Point defects in crystals that contain aluminium and their distance to the site's neighbours and change in volume per atom

We report the distance to the site's neighbours and change in volume per atom of 17 point defects in crystals that contain aluminium. The values were obtained from PBEsol calculations in VASP.

\begin{tabular}{lrrrr}
\hline
crystal & crystal structure & defect & mean distance to neighbours (Å) & change in volume (\%) \\
\hline
LaAlTe3 & I-4m2 & Ba-doped, cell of 25 atoms & 3.322 & 2.6 \\
Ti4AlAsC2 & P-6m2 & Ga-doped, cell of 32 atoms & 2.968 & -0.3 \\
TiAl6W & C2/m & In-doped, cell of 24 atoms & 2.840 & 1.9 \\
Al5Ni3 & P4/mmm & 16.7\% Au & 2.792 & 4.6 \\
TiAl & P4/mmm & Si-doped, cell of 32 atoms & 2.770 & -0.8 \\
Al2GaSb3 & P3m1 & Hg-doped, cell of 36 atoms & 2.758 & 0.7 \\
Al4CuRu & P4/mmm & 3.12\% Zn & 2.739 & -0.2 \\
Al4CoNiPt2 & Amm2 & 25\% Cu, +1.5\% biaxial strain in the (001) plane & 2.735 & -1.1 \\
Al3In2Sb2As3 & R3m & Sn-doped, cell of 30 atoms & 2.693 & -0.5 \\
LiAlS2 & R3m & Sn-doped, cell of 28 atoms & 2.638 & 3.2 \\
AlCu & P-1 & 6.67\% Ag & 2.607 & 1.7 \\
Al2CoRu & Heusler & Sn-doped, cell of 32 atoms & 2.570 & 1.7 \\
Al2AsP & P3m1 & Hg-doped, cell of 36 atoms & 2.570 & 0.9 \\
AlGaAsP & R3m & Sn-doped, cell of 28 atoms & 2.568 & 1.8 \\
AlGa3P4 & P-43m & Cd-doped, cell of 32 atoms & 2.484 & 1.1 \\
Al2BP3 & P3m1 & 16.7\% Se & 2.474 & 0.6 \\
Al3InN4 & P3m1 & 4.17\% C & 2.050 & 0.3 \\
\hline
\end{tabular}

The largest distance to the site's neighbours in the table belongs to Ba-doped LaAlTe3, at 3.322 Å, and the smallest distance to the site's neighbours to Al3InN4 with 4.17% C, at 2.050 Å. The data give no clear sign that the distance to the site's neighbours depends on the change in volume per atom.